**Calculated ionisation energy, electron affinity and band gap for single layers**

This entry collects the ionisation energy, electron affinity and band gap of 8 single layers. All values come from LDA calculations run in ABINIT 10.8.3. Before these calculations, each structure was relaxed with PBEsol.

| crystal | ionisation energy (eV) | electron affinity (eV) | band gap (eV) |
|---|---|---|---|
| ZrS2 | 6.5 | 5.55 | 0.975 |
| Bi2Te3 | 5.6 | 4.66 | 0.931 |
| GeBi2Te4 | 5.4 | 4.45 | 0.921 |
| Bi2Se3 | 6.1 | 5.34 | 0.807 |
| GeSb2Te4 | 5.1 | 4.38 | 0.725 |
| Sb2Te3 | 5.2 | 4.52 | 0.665 |
| Sc2Te3 | 5.4 | 5.02 | 0.393 |
| ZrSe2 | 5.7 | 5.42 | 0.294 |

- The electron affinity ranges from 4.38 eV for GeSb2Te4 to 5.55 eV for ZrS2.
- There is a broad tendency for the ionisation energy to follow the electron affinity, so that a larger electron affinity mostly comes with a higher ionisation energy.
- Among the crystals that break the pattern are Sb2Te3 and GeBi2Te4, where a larger electron affinity for Sb2Te3 (4.52 eV against 4.45 eV) goes with a lower ionisation energy (5.2 eV against 5.4 eV).
- A mean electron affinity of 4.61 eV is found for the 5 crystals that contain tellurium, compared with 5.44 eV for all other entries.